The bulk modulus, elastic constant C11 and formation energy given here for 12 crystals of space group R3m come from SevenNet-l3i5 calculations in SevenNet 0.13.0.

| crystal | bulk modulus (GPa) | C11 (GPa) | formation energy (eV/atom) |
|---|---|---|---|
| TaNbCo9Mo | 229 | 323 | -0.174 |
| MgAlInO4 | 151 | 229 | -2.402 |
| In7As3P4 | 53 | 92 | -0.225 |
| Ta5AlSiC3 | 197 | 286 | -0.590 |
| AlIn3Bi2P2 | 40 | 52 | -0.034 |
| Mg3Al2O6 | 155 | 230 | -2.742 |
| Hf4VCN4 | 251 | 396 | -1.470 |
| CaHfO2F2 | 125 | 214 | -3.603 |
| CdCuO2 | 104 | 133 | -0.627 |
| HfNbSiC | 171 | 279 | -0.713 |
| Zn2AlInP2S2 | 64 | 102 | -0.591 |
| Zr4SeS7 | 39 | 68 | -1.488 |

The highest elastic constant C11 belongs to Hf4VCN4 (396 GPa), the lowest elastic constant C11 to AlIn3Bi2P2 (52 GPa). As a rule, the elastic constant C11 is higher where the bulk modulus is higher. AlIn3Bi2P2 and Zr4SeS7 run against the tendency. AlIn3Bi2P2 has the higher bulk modulus, 40 GPa against 39 GPa, yet the lower elastic constant C11, 52 GPa against 68 GPa. Crystals that contain carbon (3 in the table) average 320 GPa in elastic constant C11, the remaining ones 160 GPa.